Calculated minimum direct gap, effective electron mass and effective hole mass across single layers

The values of minimum direct gap, effective electron mass and effective hole mass in the table come from PBE calculations in PySCF 2.15.1 on 7 single layers.

```
crystal,minimum direct gap (eV),electron mass (mₑ),hole mass (mₑ)
PbPS3,2.037,0.720,3.79
SnPS3,1.648,0.651,2.92
BiSb3S6,1.287,0.208,1.43
SiPS3,1.686,1.236,0.67
BiSb3Te6,0.933,0.094,0.47
InGeBiTe4,0.666,0.243,0.36
GePb3TeSe2S,1.099,0.135,0.24
```

The minimum direct gap ranges from 0.666 eV for InGeBiTe4 to 2.037 eV for PbPS3. Crystals with a larger effective hole mass mostly have a larger minimum direct gap as well. SnPS3 and SiPS3 run against this tendency: SnPS3 has the larger effective hole mass of the two (2.92 mₑ against 0.67 mₑ), yet its minimum direct gap, 1.648 eV, is smaller than that of SiPS3, 1.686 eV. Splitting the table, we find a mean minimum direct gap of 1.790 eV for the 3 crystals that contain phosphorus and of 0.996 eV for all others.